**Values of Grüneisen parameter, shear modulus and longitudinal speed of sound in crystals of space group P4/mmm**

The table lists the Grüneisen parameter, shear modulus and longitudinal speed of sound of 14 crystals of space group P4/mmm. All values come from calculations with PET-OMAD-S in UPET.

| crystal | Grüneisen parameter at 300 K | shear modulus (GPa) | longitudinal speed of sound (km/s) |
|---|---|---|---|
| SnPb | 2.732 | 9.20 | 2.508 |
| LaSn2Pb | 1.566 | 15.05 | 2.895 |
| CaPbF4 | 2.188 | 29.31 | 4.429 |
| CuIr | 2.835 | 82.10 | 4.562 |
| LiScPd2 | 1.710 | 43.01 | 4.700 |
| ZnNi | 1.657 | 74.57 | 5.385 |
| Mg4SiSn | 1.494 | 29.10 | 5.411 |
| Al2RhIr | 1.982 | 107.34 | 5.675 |
| NiIrSi4 | 1.806 | 52.43 | 5.777 |
| ZrAl | 1.413 | 53.00 | 5.793 |
| VWSi4 | 1.635 | 152.70 | 7.325 |
| ZrNbC2 | 1.854 | 154.27 | 7.867 |
| ScZrN2 | 1.505 | 167.99 | 8.694 |
| ScTiN2 | 1.545 | 175.93 | 9.700 |

Of all entries, ScTiN2 has the highest longitudinal speed of sound (9.700 km/s) and SnPb the lowest longitudinal speed of sound (2.508 km/s). The table shows a tendency for the shear modulus to be higher when the longitudinal speed of sound is higher. Against the trend, the shear modulus of Mg4SiSn is lower than that of CuIr, 29.10 GPa against 82.10 GPa, although its longitudinal speed of sound is higher, 5.411 km/s against 4.562 km/s. A mean longitudinal speed of sound of 3.277 km/s holds for the 3 crystals that contain lead, against 6.444 km/s for the rest.